# The mean nearest-neighbour distance, Poisson's ratio, transverse speed of sound and bulk modulus of crystals that contain titanium

Each row of the table is one of 13 crystals that contain titanium, with its mean nearest-neighbour distance, Poisson's ratio, transverse speed of sound and bulk modulus as obtained from PET-MAD-S 1.6 calculations in UPET.

```
crystal,structure,mean nearest-neighbour distance (Å),Poisson's ratio,transverse speed of sound (km/s),bulk modulus (GPa)
TiNb2MoN4,P-6m2,2.1632,0.20,5.092,263
HfTi2MoN4,Pmm2,2.1462,0.20,4.646,255
ZrTi2MoC4,P2/m,2.1877,0.24,5.040,254
TiNb2MoN4,P3m1,2.1776,0.21,4.854,252
HfTiNb2N4,Pmm2,2.1615,0.19,4.490,235
TiNbRu2O8,P2/m,1.9702,0.33,3.729,218
TiTaAlRh,P4mm,2.7364,0.34,2.487,162
TiPt3Si4,Pm,2.4726,0.32,2.484,152
Ti4PdPt3Ge4,P-43m,2.5661,0.31,2.586,144
TiTaGe2,P4mm,2.6128,0.31,2.439,128
Ti2VGe6,C222,2.6019,0.21,3.490,117
TiAl,P4/mmm,2.8051,0.24,4.292,114
TiW2SnS8,C2/m,2.4296,0.23,2.380,45
```

The bulk modulus mostly runs against the mean nearest-neighbour distance, so that a larger mean nearest-neighbour distance tends to come with a lower bulk modulus. One exception is TiTaAlRh compared with TiW2SnS8: its mean nearest-neighbour distance is larger, 2.7364 Å against 2.4296 Å, but its bulk modulus of 162 GPa is higher than the 45 GPa of TiW2SnS8.